We calculate the band gap and volume per atom of 9 crystals that contain sulfur with AM05, running Quantum ESPRESSO 7.5, and collect the results in this table. The formula alone fixes the mean atomic mass, so this column is not a calculated result.

| crystal | structure | band gap (eV) | mean atomic mass (u) | volume per atom (Å³) |
|---|---|---|---|---|
| MgS | wurtzite | 3.384 | 28.2 | 22.73 |
| Li4SO | P4/mmm | 2.704 | 12.6 | 11.60 |
| InPS4 | I-4 | 2.402 | 45.7 | 25.16 |
| Au3PS3 | R3c | 1.581 | 102.6 | 20.96 |
| YPS4 | I-4 | 1.562 | 41.4 | 22.90 |
| Au6AsPS6 | R3 | 1.509 | 105.7 | 21.12 |
| CaCu2S2 | I4/mmm | 0.925 | 46.3 | 16.07 |
| Zn2TeS | R3m | 0.301 | 72.6 | 23.58 |
| Hg2TeS | R3m | 0.000 | 140.2 | 30.41 |

Hg2TeS shows the smallest band gap (0.000 eV), while MgS shows the largest (3.384 eV). The data show a tendency for the band gap to fall as the mean atomic mass rises, so crystals with a higher mean atomic mass mostly show a smaller band gap. Compare Au3PS3 with CaCu2S2: Au3PS3 has a higher mean atomic mass (102.6 u against 46.3 u), and still its band gap is larger (1.581 eV against 0.925 eV).